## Table of maximum shift of a host atom and outward shift of the neighbours for point defects in crystals that contain hafnium

Calculations with SevenNet-0+D3(BJ) in SevenNet give the maximum shift of a host atom and outward shift of the neighbours of the 6 point defects in crystals that contain hafnium shown in the table.

| crystal | crystal structure | defect | max. shift of a host atom (Å) | mean outward shift of neighbours (Å) |
|---|---|---|---|---|
| Hf2SiGeO8 | I-4 | O vacancy (next to 1 Ge), cell of 23 atoms | 0.42 | -0.415 |
| HfSnSe4 | P-3m1 | Sn vacancy, cell of 23 atoms | 1.08 | -0.095 |
| Hf5Se9S | P3m1 | Se-on-S antisite, cell of 60 atoms | 0.04 | 0.042 |
| ZrHfGe2O8 | I-4 | Ge vacancy (site 1 of 2), cell of 23 atoms | 0.16 | 0.143 |
| HfO2 | Pca2_1 | Hf vacancy, cell of 23 atoms | 0.85 | 0.221 |
| Li2HfF6 | P-31m | F vacancy, cell of 26 atoms | 0.28 | 0.226 |

Here outward shift of the neighbours gives no clear indication of maximum shift of a host atom. Of the crystals listed, the F vacancy in Li2HfF6 has the largest outward shift of the neighbours (0.226 Å) and the O vacancy in Hf2SiGeO8 the smallest outward shift of the neighbours (-0.415 Å).